9 zinc vacancies listed. Their maximum gap near the Fermi level and defect formation energy were calculated with PBE, run in Quantum ESPRESSO 7.5.

| crystal | crystal structure | defect | max. gap near the Fermi level (eV) | defect formation energy (eV) |
|---|---|---|---|---|
| ZnAl2Se4 | I-4 | Zn vacancy, cell of 34 atoms | 1.9 | 3.274 |
| Y3ZnTlP4 | P-43m | Zn vacancy, cell of 35 atoms | 0.9 | 2.748 |
| Zn2Al3GaO8 | R-3m | Zn vacancy, cell of 27 atoms | 3.2 | 6.090 |
| MgZn3O4 | Pm | Zn vacancy (site 3 of 3), cell of 31 atoms | 1.5 | 5.560 |
| MgZn2O3 | Cm | Zn vacancy (site 1 of 4), cell of 23 atoms | 1.6 | 5.460 |
| Zn2SeS | P3m1 | Zn vacancy (next to 1 S and 3 Se), −3% biaxial strain in the (0001) plane, cell of 35 atoms | 1.4 | 2.652 |
| MgZnO2 | Cmmm | Zn vacancy, cell of 31 atoms | 2.1 | 5.705 |
| Mg3Zn2O5 | C2/m | Zn vacancy, cell of 29 atoms | 2.8 | 4.438 |
| ZnSe | wurtzite | Zn vacancy, +2% biaxial strain in the (0001) plane, cell of 35 atoms | 1.1 | 1.927 |

The maximum gap near the Fermi level of the Zn vacancy in Zn2Al3GaO8 is the largest here, 3.2 eV. That of the Zn vacancy in Y3ZnTlP4 is the smallest, 0.9 eV. Sorting by maximum gap near the Fermi level roughly sorts by defect formation energy too. A larger maximum gap near the Fermi level mostly goes with a higher defect formation energy. The Zn vacancy in ZnAl2Se4 is an exception with respect to the Zn vacancy in MgZn3O4. Its maximum gap near the Fermi level is larger (1.9 eV against 1.5 eV), but its defect formation energy is lower (3.274 eV against 5.560 eV). 5 crystals contain oxygen. Their mean maximum gap near the Fermi level is 2.2 eV. The others average 1.3 eV.